We ran PBEsol calculations in the unnamed plane-wave code for 11 crystals that contain tungsten. The table shows the resulting volume per atom, formation energy and maximum zone-centre phonon frequency without LO shift.

```
crystal           volume per atom (Å³)  formation energy (eV/atom)  max. phonon at Γ, no LO shift (cm⁻¹)
WSnS4 (Imma)                     22.32                       −0.48                                 360.8
Ta2IrW (P4/mmm)                  16.22                       −0.31                                 188.2
TiW2 (I4/mmm)                    15.60                       −0.06                                 266.6
TiAlW (P-6m2)                    15.54                       −0.05                                 302.6
Pt2W (Immm)                      14.96                       −0.38                                 190.0
TaCu2W (Heusler)                 14.05                        0.40                                 176.5
WMoSi3Ge (Amm2)                  13.70                       −0.41                                 415.9
Sr2ZnWO6 (I4/m)                  12.34                       −2.54                                 829.0
Na6WSnO8 (P2)                    12.26                       −1.89                                 773.8
Ca2ZnWO6 (I4/m)                  11.62                       −2.50                                 843.3
VW3N4 (P3m1)                     11.29                       −0.41                                 747.7
```

A larger volume per atom tends to go with a lower maximum zone-centre phonon frequency without LO shift. Compare WSnS4 and TaCu2W. WSnS4 has a larger volume per atom (22.32 Å³, against 14.05 Å³ for TaCu2W), but a higher maximum zone-centre phonon frequency without LO shift (360.8 cm⁻¹, against 176.5 cm⁻¹). In volume per atom, VW3N4 sits at the bottom with 11.29 Å³. WSnS4 sits at the top with 22.32 Å³.